Crystals of three elements: elastic constant C12, birefringence, volume per atom and shear modulus

We look at 8 crystals of three elements. Their elastic constant C12, birefringence, volume per atom and shear modulus were calculated with PBEsol. The code was VASP 6.6.1.

| crystal | C12 (GPa) | birefringence, extraordinary less ordinary index | volume per atom (Å³) | shear modulus (GPa) |
|---|---|---|---|---|
| KHF2 (I4/mcm) | 25.1 | −0.02 | 13.32 | 14.9 |
| CaMgTe2 (P3m1) | 25.2 | −0.01 | 38.10 | 4.6 |
| CsZnCl3 (cubic perovskite) | 29.4 | 0.00 | 24.37 | 22.1 |
| Mg3Ag2Te4 (P-43m) | 36.3 | 0.00 | 30.22 | 10.6 |
| Al3InAs4 (P-43m) | 52.0 | 0.00 | 24.11 | 35.5 |
| Zn3BeS4 (P3m1) | 58.9 | 0.05 | 17.99 | 37.6 |
| Mg4HfN4 (P-43m) | 84.0 | 0.00 | 12.95 | 75.0 |
| VFeBi (half-Heusler) | 102.3 | 0.00 | 16.75 | 29.6 |

The elastic constant C12 ranges from 25.1 GPa for KHF2 to 102.3 GPa for VFeBi. Crystals with a higher shear modulus mostly have a higher elastic constant C12 as well. The tendency does not hold for Zn3BeS4 and VFeBi. The shear modulus is 37.6 GPa for Zn3BeS4 and 29.6 GPa for VFeBi. The elastic constant C12 is 58.9 GPa for Zn3BeS4 and 102.3 GPa for VFeBi, so lower for Zn3BeS4.